For 10 films that contain nickel, we calculated the density of states near the Fermi level and work function with LDA, using Quantum ESPRESSO. The results are collected in the table that follows. The crystal structures used here had been relaxed beforehand with a different method, PBEsol.

| crystal | crystal structure | film | DOS within 0.2 eV of the Fermi level (states/eV per atom) | work function (eV) |
|---|---|---|---|---|
| NiB(001) | Cmcm | 5.9 Å | 0.324 | 5.50 |
| Al2NiRu(110) | P4/mmm | 6.3 Å | 0.485 | 5.06 |
| BaNi2AsP(100) | I4mm | 7.9 Å | 0.839 | 3.89 |
| CoNi2(0001) | CdI2 type | 6.0 Å | 1.490 | 5.24 |
| NiSi2(111) | fluorite | 12.4 Å | 0.320 | 4.73 |
| FeNiPd(010) | Imm2 | 8.8 Å | 1.091 | 4.95 |
| CoNiSi4(100) | P4/nmm | 3.8 Å | 0.506 | 4.91 |
| NiAuSn(001) | – | 12 Å, Sn at the surface | 0.681 | 4.73 |
| Sc2InNi2(100) | – | 7 Å, Ni at the surface | 0.747 | 3.63 |
| TiNiSi2(100) | Pmn2_1 | 9.5 Å | 0.486 | 4.54 |

The density of states near the Fermi level does not appear to follow the work function in any clear way for this set of crystals. The density of states near the Fermi level ranges from 0.320 states/eV per atom for NiSi2(111) up to 1.490 states/eV per atom for CoNi2(0001). If we separate the 3 crystals that contain silicon from the rest, the mean density of states near the Fermi level comes to 0.437 states/eV per atom for that group and 0.808 states/eV per atom for the others. FeNiPd(010) and CoNiSi4(100) are a near match in work function (4.95 eV and 4.91 eV) but not in density of states near the Fermi level, which is 1.091 states/eV per atom for FeNiPd(010) and 0.506 states/eV per atom for CoNiSi4(100).